### A computational survey of densities of states near the Fermi level in crystals of three elements

The densities of states near the Fermi level of 14 crystals of three elements were determined by WC calculations in Quantum ESPRESSO 7.5 and are presented below. The crystal structures were relaxed beforehand with r2SCAN. The mean atomic mass listed in the table is derived from the composition rather than from the calculations.

| crystal | mean atomic mass (u) | DOS within 0.2 eV of the Fermi level (states/eV per atom) |
|---|---|---|
| Si2Ge3Sn (P3m1) | 65.46 | 0.052 |
| GePb5C4 (Imm2) | 115.67 | 0.108 |
| SiGe2C (P3m1) | 46.34 | 0.151 |
| In3AsN2 (I-4m2) | 74.57 | 0.168 |
| Ru2SiGe (P4/mmm) | 75.71 | 0.173 |
| Y3AlP4 (Pm-3m) | 52.20 | 0.195 |
| NbMoO5 (I4mm) | 38.41 | 0.282 |
| InAg6Sn (Fm-3m) | 110.09 | 0.308 |
| ScRuGe (P-62m) | 72.89 | 0.336 |
| Zr2TaGe2 (P4/mbm) | 101.73 | 0.438 |
| Li2InNi (F-43m) | 46.85 | 0.467 |
| Fe2CoSn (F-43m) | 72.33 | 0.749 |
| ZnFeCo2 (Heusler) | 59.77 | 0.765 |
| TaCo6W (P-6m2) | 89.80 | 0.972 |

No consistent trend connects the density of states near the Fermi level with the mean atomic mass in the present data. Among the crystals considered, TaCo6W has the highest density of states near the Fermi level (0.972 states/eV per atom), while Si2Ge3Sn has the lowest (0.052 states/eV per atom).